Calculations with PBEsol in VASP gave density of states near the Fermi level, mean nearest-neighbour distance and Fermi velocity for 11 crystals of space group I4/mmm. The results are listed below. The mean atomic mass follows directly from the formula. It was not calculated.

| crystal | DOS within 0.2 eV of the Fermi level (states/eV per atom) | mean atomic mass (u) | mean nearest-neighbour distance (Å) | mean Fermi velocity (×10⁵ m/s) |
|---|---|---|---|---|
| FeCo2 | 0.81 | 57.9 | 2.42 | 3.7 |
| Co3Ni | 1.03 | 58.9 | 2.44 | 3.1 |
| LaSi2 | 0.49 | 65.0 | 2.47 | 6.5 |
| Co2NiAg | 1.31 | 71.1 | 2.53 | 2.5 |
| V2Ga | 0.91 | 57.2 | 2.55 | 2.7 |
| CuPd2 | 1.21 | 92.1 | 2.61 | 3.1 |
| HfCu2 | 0.48 | 101.9 | 2.61 | 2.7 |
| NiMo2 | 1.46 | 83.5 | 2.63 | 2.0 |
| AlAu2 | 0.24 | 140.3 | 2.72 | 11.5 |
| HgPd3 | 0.87 | 130.0 | 2.81 | 3.2 |
| LiAg3 | 0.29 | 82.6 | 2.82 | 10.8 |

Sorted by mean atomic mass, the crystals show a mostly rising mean nearest-neighbour distance. A crystal with a higher mean atomic mass usually has a larger mean nearest-neighbour distance. HfCu2 and LiAg3 break the trend. The mean atomic mass is higher for HfCu2 (101.9 u) than for LiAg3 (82.6 u). The mean nearest-neighbour distance is smaller for HfCu2 (2.61 Å) than for LiAg3 (2.82 Å). Co3Ni and V2Ga likewise do not follow the tendency. For Co3Ni, the mean atomic mass is 58.9 u. For V2Ga, it is 57.2 u. The mean nearest-neighbour distance is 2.44 Å for Co3Ni and 2.55 Å for V2Ga. So Co3Ni has the higher mean atomic mass, but its mean nearest-neighbour distance is smaller. The mean nearest-neighbour distance is largest for LiAg3 (2.82 Å) and smallest for FeCo2 (2.42 Å).